All values of distance to the site's neighbours and maximum gap near the Fermi level in this table come from PBE+D3(BJ) calculations performed with VASP 6.6.1 on 8 point defects in crystals that contain sulfur.

| crystal | crystal structure | defect | mean distance to neighbours (Å) | max. gap near the Fermi level (eV) |
|---|---|---|---|---|
| MoSeS | R3m | 8.33% Sb | 2.7385 | 0.561 |
| Mo2TeSe2S | P3m1 | Br-doped, cell of 24 atoms | 2.6010 | 0.453 |
| Ga3InS4 | P3m1 | 8.33% Ge | 2.4616 | 0.456 |
| HfS2 | CdI2 type | I-doped, −3% biaxial strain in the (0001) plane, cell of 27 atoms | 2.8857 | 0.612 |
| InS | – | 25% Ge, sheet | 2.4585 | 0.281 |
| MoS2 | P6_3/mmc | Br-doped, +0.75% biaxial strain in the (0001) plane, cell of 24 atoms | 2.6282 | 0.448 |
| W2Se3S | Pmn2_1 | 16.7% Sb | 2.8280 | 0.473 |
| Ga3InSe2S2 | P3m1 | Sn-doped, cell of 32 atoms | 2.6201 | 0.325 |

At the upper end of the range of distance to the site's neighbours lies I-doped HfS2 with 2.8857 Å, and at the lower end InS with 25% Ge with 2.4585 Å. Moving to entries with a larger distance to the site's neighbours, one usually finds that the maximum gap near the Fermi level is larger as well. One deviation concerns Br-doped MoS2 and Ga3InS4 with 8.33% Ge, where the distance to the site's neighbours is larger for Br-doped MoS2 (2.6282 Å, compared with 2.4616 Å for Ga3InS4 with 8.33% Ge) but the maximum gap near the Fermi level of Br-doped MoS2 (0.448 eV) is smaller than that of Ga3InS4 with 8.33% Ge (0.456 eV).